### A table of volumes per atom for crystals that contain palladium

The table below collects the volumes per atom for 16 crystals that contain palladium, computed with PET-MAD-S 1.6 in UPET 0.3.1. The mean atomic mass column isn't a calculated result, since it simply follows from the formula.

| crystal | structure | volume per atom (Å³) | mean atomic mass (u) |
|---|---|---|---|
| Li2PdH2 | I4/mmm | 9.79 | 24.5 |
| LiGaPdF6 | P-31c | 11.34 | 33.0 |
| ZnCu3Pd2 | P-3m1 | 13.05 | 78.1 |
| PdSi | P2_13 | 14.15 | 67.3 |
| CuAgPdGe | F-43m | 14.67 | 87.6 |
| Pd4S | P-42_1c | 15.00 | 91.5 |
| MgPd | CsCl type | 15.69 | 65.4 |
| TiAlAgPd | F-43m | 15.70 | 72.3 |
| Li2PdSb | F-43m | 15.92 | 60.5 |
| Ti2Pd | I4/mmm | 15.96 | 67.4 |
| AuHgPd2 | Heusler | 17.01 | 152.6 |
| Au3Pd | Fm-3m | 17.16 | 174.3 |
| AgAu4Pd | P-6m2 | 17.56 | 167.0 |
| InPd2As | Pmn2_1 | 17.66 | 100.6 |
| PdSe2 | Pbca | 20.49 | 88.1 |
| Pd2IN | P4_2 | 21.61 | 88.4 |

If we look down the volume per atom column, Pd2IN has the largest volume per atom, 21.61 Å³, while Li2PdH2 has the smallest volume per atom, 9.79 Å³. There's a trend here: go to a higher mean atomic mass and the volume per atom tends to be larger too. Take ZnCu3Pd2 and Li2PdSb, though. The mean atomic mass of ZnCu3Pd2 is higher, 78.1 u to 60.5 u, but its volume per atom, at 13.05 Å³, is smaller than the 15.92 Å³ of Li2PdSb. If you put Pd4S next to Ti2Pd, you see the tendency fail again. The mean atomic mass of Pd4S is higher (91.5 u against 67.4 u), but its volume per atom (15.00 Å³) is smaller than that of Ti2Pd (15.96 Å³). A pair worth pointing out is CuAgPdGe and PdSe2, whose mean atomic mass is nearly equal at 87.6 u and 88.1 u while their volume per atom clearly isn't, at 14.67 Å³ and 20.49 Å³. Averaging the volume per atom over the 3 crystals that contain lithium gives 12.35 Å³. Over the others it gives 16.59 Å³.